Using VASP 6.6.1 with LDA, we calculated the maximum atomic spin moment and volume per atom of 8 crystals that contain sulfur. The table summarizes the values.

```json
[
  {"crystal": "Gd2SO2", "structure": "P-3m1", "max. spin moment of an atom (μB)": 6.8, "volume per atom (Å³)": 16.25},
  {"crystal": "FeCu2SnS4", "structure": "Fmm2", "max. spin moment of an atom (μB)": 2.7, "volume per atom (Å³)": 18.40},
  {"crystal": "ReWSe2S2", "structure": "P-6m2", "max. spin moment of an atom (μB)": 0.0, "volume per atom (Å³)": 18.50},
  {"crystal": "Sr2TiMnS6", "structure": "Fm-3m", "max. spin moment of an atom (μB)": 2.3, "volume per atom (Å³)": 19.34},
  {"crystal": "Ce2SnS5", "structure": "Pbam", "max. spin moment of an atom (μB)": 0.6, "volume per atom (Å³)": 20.26},
  {"crystal": "Tm4MgHgS8", "structure": "F-43m", "max. spin moment of an atom (μB)": 1.6, "volume per atom (Å³)": 23.08},
  {"crystal": "Cs2GaFeS4", "structure": "C2", "max. spin moment of an atom (μB)": 3.3, "volume per atom (Å³)": 27.35},
  {"crystal": "Cs2FeS2", "structure": "Ibam", "max. spin moment of an atom (μB)": 3.0, "volume per atom (Å³)": 28.59}
]
```

In this table, the volume per atom and the maximum atomic spin moment show no clear relation to each other. The largest maximum atomic spin moment in the table belongs to Gd2SO2 (6.8 μB), and the smallest belongs to ReWSe2S2 (0.0 μB). Volumes calculated with LDA tend to be a little smaller than measured ones, which makes the densities a little too high.